For 11 films that contain lanthanum, the mean nearest-neighbour distance and density of states near the Fermi level given below were calculated with PBE using the unnamed code.

```
crystal          crystal structure                    film  mean nearest-neighbour distance (Å)  DOS within 0.2 eV of the Fermi level (states/eV per atom)
La3Y2C10(110)                    –  14 Å, Y at the surface                               1.7298                                                        0.3
CaLaCu4Ge4(010)               C2/m                   8.4 Å                               2.5671                                                        0.4
La2ScWTe2(100)                   –   9 Å, W at the surface                               2.8516                                                        0.7
La2ScTaTe2(100)                  –  9 Å, Ta at the surface                               2.9183                                                        1.0
La2ScNbTe2(100)                  –  9 Å, Nb at the surface                               2.9238                                                        1.2
LaSb2(110)                    Cmce                   6.7 Å                               3.0710                                                        0.4
LaScTe(100)                 P4/nmm                   8.9 Å                               3.1306                                                        1.1
LaI(11-20)               NiAs type                   6.0 Å                               3.2836                                                        1.3
La6MgIn(010)                    Cm                   3.8 Å                               3.3195                                                        1.7
LaMg(110)                CsCl type                   8.4 Å                               3.3741                                                        1.1
LaY(11-20)                     R3m                   7.4 Å                               3.5007                                                        1.7
```

LaSb2(110) and LaScTe(100) have nearly the same mean nearest-neighbour distance (3.0710 Å and 3.1306 Å) but clearly different values of the density of states near the Fermi level, at 0.4 states/eV per atom and 1.1 states/eV per atom. Crystals with a larger mean nearest-neighbour distance generally have a higher density of states near the Fermi level as well. One departure from the trend concerns LaSb2(110) and La2ScTaTe2(100). The mean nearest-neighbour distance is 3.0710 Å for LaSb2(110) and 2.9183 Å for La2ScTaTe2(100), while the density of states near the Fermi level is 0.4 states/eV per atom and 1.0 states/eV per atom respectively, so the density of states near the Fermi level of LaSb2(110) is lower. Another counterexample is LaMg(110), whose mean nearest-neighbour distance is larger than that of LaI(11-20) (3.3741 Å against 3.2836 Å), while its density of states near the Fermi level, at 1.1 states/eV per atom, is lower than the 1.3 states/eV per atom of LaI(11-20).